Here are calculated values for 6 crystals of space group Pmn2_1, covering band gaps, obtained with PBEsol+SOC using GPAW 26.7.0. The crystal structures were relaxed beforehand, with PBE. A note on the mass column. No calculation is needed for it. It comes from the chemical formula alone.

```
crystal  band gap (eV)  mean atomic mass (u)
Mg2SeS             2.5                  39.9
Al2SeS             1.6                  41.2
Zn2SeS             1.2                  60.4
In2SeS             1.1                  85.2
Cd2SeS             0.5                  84.0
RuSbAs             0.0                  99.3
```

A rough rule holds in this set. A larger band gap tends to come with a lower mean atomic mass. Treat it as a tendency only. The trend does not hold for every pair. Compare In2SeS with Cd2SeS. The band gap of In2SeS is 1.1 eV, that of Cd2SeS is 0.5 eV. But the mean atomic mass of In2SeS is higher, at 85.2 u against 84.0 u. In this set, Mg2SeS has the largest band gap: 2.5 eV. RuSbAs lies at the other end, with 0.0 eV.